In this section we turn to 11 crystals of space group P3m1, whose elastic constant C44, Poisson's ratio, Young's modulus and longitudinal speed of sound were calculated with PET-OMat-S using UPET and are set out in the table below.

| crystal | C44 (GPa) | Poisson's ratio | Young's modulus (GPa) | longitudinal speed of sound (km/s) |
|---|---|---|---|---|
| TiCoN2 | 29 | 0.3762 | 164.5 | 7.30 |
| Mg4Hg2SeS5 | 16 | 0.3512 | 45.4 | 4.23 |
| Ga5In3N8 | 67 | 0.2639 | 201.6 | 6.30 |
| FeNi2Ir3 | 90 | 0.3067 | 312.9 | 5.16 |
| Ga3BiSbP | 24 | 0.2628 | 65.0 | 3.77 |
| Nb2CoCuSn2 | 70 | 0.3153 | 141.2 | 4.77 |
| TiTa2CrN4 | 47 | 0.3915 | 135.3 | 5.60 |
| ZnCdTe2 | 15 | 0.3067 | 43.2 | 3.30 |
| SiGe3Sn2 | 29 | 0.2385 | 79.5 | 4.35 |
| Ga2In2BiAs3 | 17 | 0.3191 | 46.6 | 3.40 |
| LiAlS2 | 15 | 0.2822 | 53.7 | 5.84 |

Comparing the Young's modulus with the elastic constant C44, one finds that the two mostly rise together, a higher Young's modulus going with a higher elastic constant C44 in most of the table. Compare TiCoN2 and TiTa2CrN4. Although the Young's modulus of TiCoN2 is higher (164.5 GPa against 135.3 GPa), its elastic constant C44 (29 GPa) is lower than the 47 GPa of TiTa2CrN4.